Calculations with PBE in VASP provide the defect formation energy and gap between filled and empty levels of 10 point defects in crystals that contain germanium, which are given in the table below.

| crystal | crystal structure | defect | defect formation energy (eV) | gap between filled and empty levels (eV) |
|---|---|---|---|---|
| SiGeO4 | Cmmm | H interstitial, cell of 25 atoms | 2.800 | 0.000 |
| MgZnGeO4 | I2_12_12_1 | Ge vacancy, cell of 27 atoms | 10.966 | 0.460 |
| Si11Ge | C2 | Li interstitial, cell of 37 atoms | 0.281 | 0.000 |
| Ge3SnO8 | Cmmm | H interstitial, cell of 25 atoms | 1.099 | 0.000 |
| Si7Ge3 | R3m | Si-on-Ge antisite (site 3 of 3), cell of 30 atoms | 0.002 | 0.574 |
| SiGe | Amm2 | Si-on-Ge antisite (next to 1 Ge and 3 Si), −1.2% biaxial strain in the (100) plane, cell of 32 atoms | -0.086 | 0.377 |
| Zr3Ge3N8 | R3 | N vacancy (next to 1 Ge and 2 Zr), cell of 27 atoms | 2.172 | 0.137 |
| Ge2Sn2Se3S | R3m | S-on-Sn antisite (next to 3 Se), cell of 32 atoms | 1.878 | 0.351 |
| Si5Ge2Sn | R3m | Ge-on-Sn antisite, cell of 32 atoms | -0.456 | 0.095 |
| Si3Ge5 | P-42m | Ge vacancy (next to 4 Ge), −1% biaxial strain in the (001) plane, cell of 31 atoms | 2.630 | 0.000 |

Knowing the defect formation energy of a crystal in this table does not allow a reliable estimate of its gap between filled and empty levels.

The energies listed are for neutral defects, where atoms are exchanged with the pure elements.